### Crystals of space group Cmmm: density of states near the Fermi level and degree of spin polarisation near the Fermi level

Calculated values of density of states near the Fermi level and degree of spin polarisation near the Fermi level for 8 crystals of space group Cmmm follow. Method: PBE, program: FLEUR. The column of mean atomic mass was taken from the formulas, not computed.

| crystal | DOS within 0.2 eV of the Fermi level (states/eV per atom) | mean atomic mass (u) | degree of spin polarisation (%) |
|---|---|---|---|
| MoSnO4 | 0.3 | 46.4 | 89.4 |
| CoNiPdPt | 1.2 | 104.8 | 62.2 |
| Mn3FeNi4 | 0.8 | 56.9 | 58.9 |
| Fe2Ni3Pt3 | 0.8 | 109.1 | 54.6 |
| Mn3CoNi4 | 0.9 | 57.3 | 29.6 |
| CaEuAl8 | 0.3 | 40.8 | 15.6 |
| MnFe4Co3 | 0.6 | 56.9 | 10.8 |
| Fe3Co | 0.7 | 56.6 | 10.0 |

As a rule, the entries with higher densities of states near the Fermi level also show higher mean atomic masses. Mn3CoNi4 and Fe2Ni3Pt3 go against this: Mn3CoNi4 has the higher density of states near the Fermi level (0.9 states/eV per atom against 0.8 states/eV per atom), yet its mean atomic mass is lower, 57.3 u against 109.1 u.